Below are 9 films with (001) faces with their density of states near the Fermi level, surface energy and work function, each calculated in GPAW using PBEsol.

```
crystal	crystal structure	film	DOS within 0.2 eV of the Fermi level (states/eV per atom)	surface energy (J/m²)	work function (eV)
TiSi2(001)	Cmcm	10.7 Å	0.3	1.80	4.47
SbTe2I(001)	Pmma	5.7 Å	0.4	0.28	5.16
NiRuGe2(001)	P2_1/m	12.6 Å	0.4	1.79	4.56
Al6Ni5Pd(001)	C2/m	18.4 Å	0.4	1.80	4.78
Fe2MoB4(001)	Immm	6.3 Å	0.6	2.77	4.66
ZrSi(001)	Pnma	7.9 Å	0.9	2.53	3.96
Mo(001)	bcc	11.0 Å	1.0	3.61	4.02
Co5Pt(001)	P2/m	12.2 Å	1.1	2.71	5.21
Rh(001)	fcc	5.7 Å	1.5	2.72	5.04
```

Of all entries, Mo(001) has the highest surface energy, 3.61 J/m², and SbTe2I(001) the lowest, 0.28 J/m². Across the table, densities of states near the Fermi level and surface energies mostly rise together. Compare SbTe2I(001) with TiSi2(001): the density of states near the Fermi level of SbTe2I(001) is higher at 0.4 states/eV per atom (against 0.3 states/eV per atom), but its surface energy of 0.28 J/m² is lower than the 1.80 J/m² of TiSi2(001).